Below are mean nearest-neighbour distance, formation energy and density of 10 crystals that contain titanium, all computed with PBE+D3(BJ) using GPAW. Calculations of this kind do not show whether all of these crystals can be made, and some exist only on paper.

```
crystal	structure	mean nearest-neighbour distance (Å)	formation energy (eV/atom)	density (g/cm³)
TiRe2WTe8	Pm	2.7067	-0.184	9.4
Hf3Ti2Te10	P-3m1	2.8207	-0.766	7.8
Hf2TiSe3S3	P3m1	2.5434	-1.419	6.2
Hf2Ti2Br3N4Cl	Pm	2.2279	-1.661	5.6
Ti3ReSe4S4	P-6m2	2.4652	-0.916	5.5
TiTeS	P3m1	2.5209	-1.089	5.3
ZrTiSe2S2	Pm	2.4941	-1.382	4.7
ZrTiSn2S8	P2/m	2.5116	-0.978	4.1
ZrTi3S8	P2/m	2.4329	-1.474	3.6
HfTiBrCl7	P1	2.3394	-1.778	3.5
```

The highest formation energy belongs to TiRe2WTe8 (−0.184 eV/atom), the lowest to HfTiBrCl7 (−1.778 eV/atom). A larger mean nearest-neighbour distance mostly goes with a higher formation energy.

Compared with Ti3ReSe4S4, Hf2TiSe3S3 has a larger mean nearest-neighbour distance (2.5434 Å, 2.4652 Å) and still a lower formation energy (−1.419 eV/atom, −0.916 eV/atom). Averaged over the 3 crystals that contain tellurium, the formation energy is −0.680 eV/atom. For the rest it is −1.373 eV/atom.